## A table of elastic constant C44, formation energy and elastic constant C11 for crystals of space group P3m1 that contain carbon

What follows is a table of 18 crystals of space group P3m1 that contain carbon with their elastic constant C44, formation energy and elastic constant C11, each value calculated with MACE-MPA-0 in MACE.

| crystal | C44 (GPa) | formation energy (eV/atom) | C11 (GPa) |
|---|---|---|---|
| HfTa4NbC2N4 | 71 | -0.810 | 547 |
| VWCN | 105 | -0.359 | 544 |
| Ti2Mo2CN3 | 80 | -0.755 | 535 |
| TaNbCrC3 | 184 | -0.358 | 523 |
| Ta2VWC2 | 101 | -0.457 | 489 |
| TiWC | 86 | -0.495 | 450 |
| NbV5C3N3 | 94 | -0.746 | 443 |
| HfTaC | 43 | -0.655 | 359 |
| Si2PbC3 | 70 | 0.455 | 322 |
| Si5SnPbC5 | 10 | 0.171 | 258 |
| SiPbC2 | 35 | 0.791 | 219 |
| Ga2CO | 41 | -0.509 | 190 |
| Ta4GeSnC4 | 26 | 0.096 | 172 |
| Si11C | 42 | 0.153 | 155 |
| Si4GeC | 35 | 0.280 | 115 |
| Si3C | 51 | 0.247 | 101 |
| GePbC | 3 | 0.853 | 95 |
| In2CS | 9 | 0.295 | 86 |

No crystal in the table has a formation energy above that of GePbC, which is 0.853 eV/atom, or below that of HfTa4NbC2N4, which is -0.810 eV/atom. The elastic constant C11 and the formation energy broadly run against each other here, so that a higher elastic constant C11 usually comes with a lower formation energy.

An example that does not follow the pattern is VWCN, whose elastic constant C11 of 544 GPa exceeds the 443 GPa of NbV5C3N3, while the formation energy of VWCN (-0.359 eV/atom) is higher than that of NbV5C3N3 (-0.746 eV/atom). If you separate out the 4 crystals that contain lead, their mean formation energy is 0.568 eV/atom, against -0.291 eV/atom for the remaining ones.